Below are 11 crystals that contain oxygen with their minimum direct gap, effective hole mass and density, each calculated in VASP using PBE. As a rule, PBE gives slightly larger volumes than experiment and hence slightly lower densities.

```
crystal       structure  minimum direct gap (eV)  hole mass (mₑ)  density (g/cm³)
Al3GaO6              R3                    4.609           1.814             4.51
ScGa2BiO6            R3                    3.196           2.362             6.86
GeO2             P6_322                    3.195           2.507             3.19
La2GaInO6           R-3                    3.176           1.624             6.95
Sr3Zr2SnO9       P4/mmm                    3.054           1.372             5.46
RbLiTa2O6          Amm2                    2.889           1.701             6.97
Zn2GeO3              C2                    2.471           1.814             5.43
Mg4Zn3O7           Imm2                    2.252           2.157             4.88
Zr2TiO6           P-3m1                    2.007           0.721             5.68
PbBiSbO6           P312                    1.328           0.703             7.32
Li2Pd4BiAsO8       P4mm                    0.846           0.992             6.70
```

The largest minimum direct gap belongs to Al3GaO6 (4.609 eV), the smallest to Li2Pd4BiAsO8 (0.846 eV). Across the table, minimum direct gaps and effective hole masses mostly rise together.

Compare La2GaInO6 with Mg4Zn3O7: the minimum direct gap of La2GaInO6 is larger at 3.176 eV (against 2.252 eV), but its effective hole mass of 1.624 mₑ is smaller than the 2.157 mₑ of Mg4Zn3O7. The mean minimum direct gap is 3.660 eV for the 3 crystals that contain gallium and 2.255 eV for all others.